Table of elastic constant C12, maximum zone-centre phonon frequency without LO shift and elastic constant C13 for crystals of three elements

For 8 crystals of three elements, the elastic constant C12, maximum zone-centre phonon frequency without LO shift and elastic constant C13 were calculated with vdW-DF-cx in SIESTA and are given below.

```
crystal	structure	C12 (GPa)	max. phonon at Γ, no LO shift (cm⁻¹)	C13 (GPa)
ZnSnO2	P4mm	79	516.4	3
GePbO2	P4/nmm	85	499.9	18
Mg2PBr	R3m	37	392.4	13
Mg2PCl	R3m	42	387.8	17
Al3SbAs2	P3m1	39	369.5	33
Hg2PI	R3m	41	301.6	15
In2SbP	P-4m2	24	277.5	40
HgPbTe2	R-3m	40	112.5	42
```

Of all entries, the maximum zone-centre phonon frequency without LO shift is highest for ZnSnO2, at 516.4 cm⁻¹, and lowest for HgPbTe2, at 112.5 cm⁻¹. Maximum zone-centre phonon frequency without LO shift and elastic constant C13 mostly move in opposite directions in this set. GePbO2 has a higher maximum zone-centre phonon frequency without LO shift than Hg2PI, 499.9 cm⁻¹ against 301.6 cm⁻¹, but a higher elastic constant C13, 18 GPa against 15 GPa. This runs against the trend.